Calculated effective hole mass, effective electron mass and mean nearest-neighbour distance of crystals with the rock-salt structure

Listed below are the effective hole mass, effective electron mass and mean nearest-neighbour distance of 10 crystals with the rock-salt structure. All values were obtained from calculations with r2SCAN+D3(BJ) in GPAW 26.7.0.

```json
[
  {"crystal": "KCl", "hole mass (mₑ)": 1.7, "electron mass (mₑ)": 0.446, "mean nearest-neighbour distance (Å)": 3.104},
  {"crystal": "RbBr", "hole mass (mₑ)": 1.5, "electron mass (mₑ)": 0.381, "mean nearest-neighbour distance (Å)": 3.432},
  {"crystal": "NaCl", "hole mass (mₑ)": 1.3, "electron mass (mₑ)": 0.402, "mean nearest-neighbour distance (Å)": 2.776},
  {"crystal": "KI", "hole mass (mₑ)": 1.1, "electron mass (mₑ)": 0.336, "mean nearest-neighbour distance (Å)": 3.505},
  {"crystal": "NaBr", "hole mass (mₑ)": 1.0, "electron mass (mₑ)": 0.327, "mean nearest-neighbour distance (Å)": 2.946},
  {"crystal": "MgO", "hole mass (mₑ)": 0.9, "electron mass (mₑ)": 0.375, "mean nearest-neighbour distance (Å)": 2.096},
  {"crystal": "CuBr", "hole mass (mₑ)": 0.7, "electron mass (mₑ)": 0.331, "mean nearest-neighbour distance (Å)": 2.662},
  {"crystal": "BaS", "hole mass (mₑ)": 0.6, "electron mass (mₑ)": 0.426, "mean nearest-neighbour distance (Å)": 3.206},
  {"crystal": "SrS", "hole mass (mₑ)": 0.6, "electron mass (mₑ)": 0.418, "mean nearest-neighbour distance (Å)": 3.006},
  {"crystal": "SrSe", "hole mass (mₑ)": 0.5, "electron mass (mₑ)": 0.390, "mean nearest-neighbour distance (Å)": 3.118}
]
```

The mean nearest-neighbour distance ranges from 2.096 Å for MgO to 3.505 Å for KI. In this set of crystals, the effective electron mass shows no clear dependence on the mean nearest-neighbour distance.